# Computed surface energy, minimum direct gap and mean nearest-neighbour distance across films that contain phosphorus

The table lists the surface energy, minimum direct gap and mean nearest-neighbour distance of 6 films that contain phosphorus, calculated with r2SCAN in the unnamed plane-wave code.

| crystal | crystal structure | film | surface energy (J/m²) | minimum direct gap (eV) | mean nearest-neighbour distance (Å) |
|---|---|---|---|---|---|
| Cs4CdAsP(11-20) | R3m | 15.5 Å | 0.23 | 0.77 | 3.0827 |
| In2PN(11-20) | P3m1 | 5.8 Å | 0.67 | 0.88 | 2.2124 |
| GaIn3P4(010) | Cm | 6.1 Å | 0.78 | 1.08 | 2.4432 |
| GaP(110) | zinc blende | 15.4 Å | 0.92 | 2.02 | 2.3426 |
| GaAlP2(11-20) | P3m1 | 5.8 Å | 0.94 | 1.69 | 2.3257 |
| BP(11-20) | wurtzite | 6.3 Å | 1.72 | 1.74 | 1.8918 |

The minimum direct gap and the surface energy mostly rise together across the table. GaP(110) and GaAlP2(11-20) run against this tendency: GaP(110) has the larger minimum direct gap (2.02 eV against 1.69 eV), yet its surface energy is lower, 0.92 J/m² against 0.94 J/m². The largest minimum direct gap in the table belongs to GaP(110), at 2.02 eV, and the smallest to Cs4CdAsP(11-20), at 0.77 eV. For the rest of the table the mean minimum direct gap is 1.13 eV, compared with 1.60 eV for the 3 crystals that contain gallium.